Table of Poisson's ratio, elastic constant C13 and maximum zone-centre phonon frequency without LO shift for crystals of space group R3 that contain oxygen

This table covers 12 crystals of space group R3 that contain oxygen. The Poisson's ratio, elastic constant C13 and maximum zone-centre phonon frequency without LO shift shown for each were calculated with PBE, with VASP as the code.

```
crystal,Poisson's ratio,C13 (GPa),"max. phonon at Γ, no LO shift (cm⁻¹)"
Sc3AlO6,0.291,107.50,645.1
ScIn3O6,0.322,103.49,583.4
TaNbAg2O6,0.381,100.56,865.2
AlIn3O6,0.307,97.91,607.0
LuAlGa2O6,0.304,93.86,658.1
Cd2GeSnO6,0.285,90.26,667.0
LaSc3O6,0.301,89.20,633.5
Mg2TiGeO6,0.279,82.60,678.6
Mg2HfGeO6,0.280,82.13,671.6
Mg2ZrGeO6,0.285,79.10,656.9
LaYAlGaO6,0.271,74.43,690.1
Lu2AlGaO6,0.272,73.56,658.6
```

- The Poisson's ratio is highest for TaNbAg2O6 (0.381) and lowest for LaYAlGaO6 (0.271).
- Crystals with a higher elastic constant C13 tend to have a higher Poisson's ratio as well, though not in every case.
- The trend does not hold for Sc3AlO6 and AlIn3O6. The elastic constant C13 is 107.50 GPa for Sc3AlO6 and 97.91 GPa for AlIn3O6, while the Poisson's ratio is 0.291 for Sc3AlO6, which is lower than the 0.307 of AlIn3O6.
- Across the series Mg2TiGeO6 0.279, Mg2ZrGeO6 0.285, Mg2HfGeO6 0.280, where a single element moves down its group, the Poisson's ratio changes direction along the way.